Fermi velocity and density of states near the Fermi level of crystals that contain thorium

Using FLEUR, the Fermi velocity and density of states near the Fermi level were calculated at the PBEsol level for 12 crystals that contain thorium, and the values are summarised in the following table. The crystal structures used in these calculations had previously been relaxed with r2SCAN.

<table>
<tr><th>crystal</th><th>structure</th><th>mean Fermi velocity (×10⁵ m/s)</th><th>DOS within 0.2 eV of the Fermi level (states/eV per atom)</th></tr>
<tr><td>ThMn2</td><td>I4/mmm</td><td>2.483</td><td>1.45</td></tr>
<tr><td>ThFe2</td><td>I4/mmm</td><td>2.879</td><td>1.25</td></tr>
<tr><td>ThAu</td><td>Cmcm</td><td>3.139</td><td>1.11</td></tr>
<tr><td>ThCo2</td><td>I4/mmm</td><td>3.188</td><td>0.95</td></tr>
<tr><td>ThAl</td><td>Cmcm</td><td>3.415</td><td>1.03</td></tr>
<tr><td>ThSn</td><td>CsCl type</td><td>3.491</td><td>1.74</td></tr>
<tr><td>ThPb</td><td>I4_1/amd</td><td>3.556</td><td>1.07</td></tr>
<tr><td>ThBi</td><td>CsCl type</td><td>3.795</td><td>1.10</td></tr>
<tr><td>ThSb</td><td>CsCl type</td><td>4.002</td><td>1.02</td></tr>
<tr><td>ThAs</td><td>CsCl type</td><td>4.628</td><td>0.82</td></tr>
<tr><td>ThP</td><td>CsCl type</td><td>4.982</td><td>0.77</td></tr>
<tr><td>ThN</td><td>rock salt</td><td>7.132</td><td>0.49</td></tr>
</table>

ThN shows the highest Fermi velocity (7.132 ×10⁵ m/s) and ThMn2 the lowest (2.483 ×10⁵ m/s). In general, the density of states near the Fermi level tends to be lower where the Fermi velocity is higher. This tendency is not without exceptions. ThBi has a higher Fermi velocity than ThCo2 (3.795 ×10⁵ m/s against 3.188 ×10⁵ m/s), yet its density of states near the Fermi level is higher (1.10 states/eV per atom against 0.95 states/eV per atom). In the series ThP 4.982 ×10⁵ m/s, ThAs 4.628 ×10⁵ m/s, ThSb 4.002 ×10⁵ m/s, ThBi 3.795 ×10⁵ m/s, in which a single element is replaced by the next one down its group, the Fermi velocity decreases at each step.